## Band gap, mean nearest-neighbour distance and density of crystals that contain oxygen

For 8 crystals that contain oxygen, the band gap, mean nearest-neighbour distance and density were computed at the PBE+D4 level with CP2K 2026.2. The results are collected in the table.

```
crystal	band gap (eV)	mean nearest-neighbour distance (Å)	density (g/cm³)
InBiTeO (P4/nmm)	0.000	2.7675	8.1
HgO (Imm2)	0.187	2.1967	10.2
ZnO (rock salt)	0.791	2.1528	6.8
KLi6BiO6 (R-3m)	1.453	2.0515	4.2
Li4CS6O (P31m)	0.000	2.0421	2.3
Li3AlGa2O6 (P31m)	1.039	1.8046	3.7
CaSO4 (F-43m)	5.090	1.6137	1.4
MgCO3 (R-3c)	4.955	1.4670	2.9
```

Where the band gap is larger, the mean nearest-neighbour distance is, as a rule, smaller. This tendency is not followed by ZnO and Li4CS6O. Although ZnO has the larger band gap (0.791 eV against 0.000 eV), its mean nearest-neighbour distance is larger (2.1528 Å against 2.0421 Å).

It cannot be concluded from calculations of this kind that all of these crystals can be made. Some exist only on paper.